For 15 films with (11-20) faces, we calculated the electron affinity, minimum direct gap and ionisation energy with HSE06@PBE, using GPAW 26.7.0. The results are collected in the table below. The geometries used here come from an earlier relaxation with PBEsol.

```
crystal           crystal structure              film  electron affinity (eV)  minimum direct gap (eV)  ionisation energy (eV)
LaAgF4(11-20)                  R-3m             4.1 Å                     2.6                    5.499                     8.1
HfSiC2(11-20)                   R3m             9.9 Å                     2.6                    1.739                     4.1
Cd2PI(11-20)                    R3m             4.3 Å                     3.2                    3.235                     6.2
Ga2AsP(11-20)                  P3m1             9.8 Å                     3.6                    2.215                     5.6
Cs2BrCl(11-20)                 R-3m             5.0 Å                     1.1                    5.272                     6.4
Zn4TeSe2S(11-20)               P3m1            10.0 Å                     3.3                    2.541                     5.9
BN(11-20)                  wurtzite             5.1 Å                     2.0                    5.434                     7.5
SiGe(11-20)                    R-3m   7.9 Å, H-capped                     3.1                    1.815                     4.9
La2O3(11-20)                  P-3m1             3.9 Å                     1.1                    4.417                     5.1
SiC(11-20)                 wurtzite  10.8 Å, H-capped                     1.9                    3.751                     5.6
SnC(11-20)                 wurtzite   5.3 Å, H-capped                     1.7                    4.077                     5.5
Si3Sn(11-20)                    R3m   8.1 Å, H-capped                     3.2                    1.757                     5.0
Al2InAs3(11-20)                P3m1             4.1 Å                     3.4                    2.600                     5.8
Zn2TeS(11-20)                  P3m1             4.0 Å                     2.6                    3.883                     6.5
Tl3AsSe3(11-20)                 R3m             9.8 Å                     3.4                    1.600                     5.0
```

The minimum direct gap and the ionisation energy broadly follow each other in this table: where one is larger, the other is mostly higher. An example that does not fit is La2O3(11-20), whose minimum direct gap (4.417 eV) is larger than that of Zn4TeSe2S(11-20) (2.541 eV), although its ionisation energy (5.1 eV) is lower than that of Zn4TeSe2S(11-20) (5.9 eV). Splitting the table helps here: 3 crystals contain arsenic, with a mean minimum direct gap of 2.138 eV, while the other crystals average 3.618 eV. LaAgF4(11-20) has the largest minimum direct gap in the table, 5.499 eV, and Tl3AsSe3(11-20) the smallest, 1.600 eV.